This table covers 10 oxygen vacancies in crystals that contain oxygen. Listed are defect formation energy and density of states near the Fermi level, calculated at the r2SCAN level with the unnamed code.

```
crystal,crystal structure,defect,defect formation energy (eV),DOS within 0.4 eV of the Fermi level (states/eV per atom)
Ba2FeBiO6,Fm-3m,"O vacancy, cell of 29 atoms",1.11,0.10
AuO,C2/c,"O vacancy, cell of 31 atoms",1.70,0.17
Ba2CuHgO4,P4/mmm,"O vacancy (5-fold site), cell of 31 atoms",2.30,0.11
Ag2P2O7,C2/m,"O vacancy (site 3 of 3), cell of 32 atoms",2.43,0.30
IrBiO4,C2/c,"O vacancy (2-fold site), cell of 35 atoms",3.09,0.51
CsOs2O6,Fd-3m,"O vacancy, cell of 35 atoms",3.14,0.53
IrWO5,Amm2,"O vacancy (next to 2 W), cell of 27 atoms",4.99,0.31
HfNbW2O8,P2/m,"O vacancy (next to 2 Nb and 1 W), cell of 23 atoms",5.57,0.30
LiTiO2,R-3m,"O vacancy, cell of 27 atoms",6.07,0.39
Ti6NO,P-31c,"O vacancy, cell of 63 atoms",6.29,0.63
```

The highest density of states near the Fermi level in the table belongs to the O vacancy in Ti6NO at 0.63 states/eV per atom, the lowest to the O vacancy in Ba2FeBiO6 at 0.10 states/eV per atom. In most pairs of crystals, the one with the higher defect formation energy also has the higher density of states near the Fermi level. An exception: the O vacancy in HfNbW2O8 has a defect formation energy of 5.57 eV against 3.09 eV for the O vacancy in IrBiO4, so the higher value, but a density of states near the Fermi level of 0.30 states/eV per atom against 0.51 states/eV per atom, which is lower. Another exception: the O vacancy in LiTiO2 has a higher defect formation energy than the O vacancy in CsOs2O6 (6.07 eV versus 3.14 eV), while its density of states near the Fermi level is lower (0.39 states/eV per atom versus 0.53 states/eV per atom).

The defects are neutral. Their energies are for atoms exchanged with the pure elements.